A survey of electron–phonon coupling constant, formation energy and phonon-limited resistivity at 300 K in crystals that contain copper

For 14 crystals that contain copper, the electron–phonon coupling constant, formation energy and phonon-limited resistivity at 300 K were calculated with PBEsol, using the unnamed code. The results are collected in the table that follows.

\begin{tabular}{lrrr}
\hline
crystal & electron–phonon coupling λ & formation energy (eV/atom) & resistivity from phonons at 300 K (μΩ cm) \\
\hline
Cu3Pt (I4/mmm) & 0.101 & -0.11 & 3 \\
SrCuO2 (P4/mmm) & 0.140 & -1.79 & 10 \\
CuAg3 (Cu3Au type) & 0.148 & 0.07 & 2 \\
AlCu2Ru (F-43m) & 0.165 & -0.14 & 9 \\
In3NiCu (P3m1) & 0.183 & -0.10 & 7 \\
Cu5Pt3 (R-3m) & 0.199 & -0.12 & 8 \\
Cu2Ir (CdI2 type) & 0.296 & 0.08 & 9 \\
NiCuRu2 (P3m1) & 0.369 & 0.13 & 15 \\
InCuSn (R-3m) & 0.396 & -0.03 & 8 \\
Cu4AgSn (F-43m) & 0.428 & 0.01 & 11 \\
Al6Cu (R-3) & 0.472 & -0.02 & 6 \\
CuPtMo6 (Pm-3) & 0.502 & -0.01 & 36 \\
Ti2CuW (P4/mmm) & 0.559 & -0.08 & 27 \\
TiAlCuIr (F-43m) & 0.864 & -0.65 & 72 \\
\hline
\end{tabular}

There is a general tendency for the phonon-limited resistivity at 300 K to be higher where the electron–phonon coupling constant is larger. The trend fails for Al6Cu against SrCuO2: Al6Cu leads in electron–phonon coupling constant (0.472 against 0.140), but its phonon-limited resistivity at 300 K is lower (6 μΩ cm against 10 μΩ cm).